Computed shear modulus and volume per atom for a set of crystals that contain hydrogen

The table below lists the shear modulus and volume per atom of 15 crystals that contain hydrogen. All values were calculated with MACE-MPA-0 in MACE 0.3.16.

```
crystal	shear modulus (GPa)	volume per atom (Å³)
CsRbKScH6 (F-43m)	12.2	19.93
LaCeH6 (R-3m)	45.2	10.32
InFeH2O4 (Pm)	66.7	9.57
BaSrH4 (P4/mmm)	23.4	18.78
SrCdSnH2 (P3m1)	21.1	19.12
SrH2 (Pnma)	21.8	15.18
TbH2 (fluorite)	58.1	11.91
RbH (rock salt)	9.8	26.88
CeY2H9 (P-3m1)	53.0	9.07
VHI (P6_3/mmc)	5.6	23.58
MgWH2O5 (P-1)	28.1	12.54
KLaZnH6 (P3m1)	34.4	11.22
CoRuH3 (Cmcm)	39.5	6.84
K2Na2HCl3 (I4/mmm)	10.3	26.29
YHO (Fddd)	49.4	14.18
```

In general, the shear modulus tends to be lower where the volume per atom is larger. This is a tendency, not a strict rule. An exception to this tendency is formed by TbH2 and CoRuH3. The volume per atom of TbH2 is larger (11.91 Å³ against 6.84 Å³), yet its shear modulus (58.1 GPa) is higher than that of CoRuH3 (39.5 GPa). The highest shear modulus in the table is found for InFeH2O4 (66.7 GPa), and the lowest shear modulus for VHI (5.6 GPa). The table can be split into the 3 crystals that contain oxygen and the rest. The mean shear modulus is 48.1 GPa for the first group and 27.9 GPa for the second.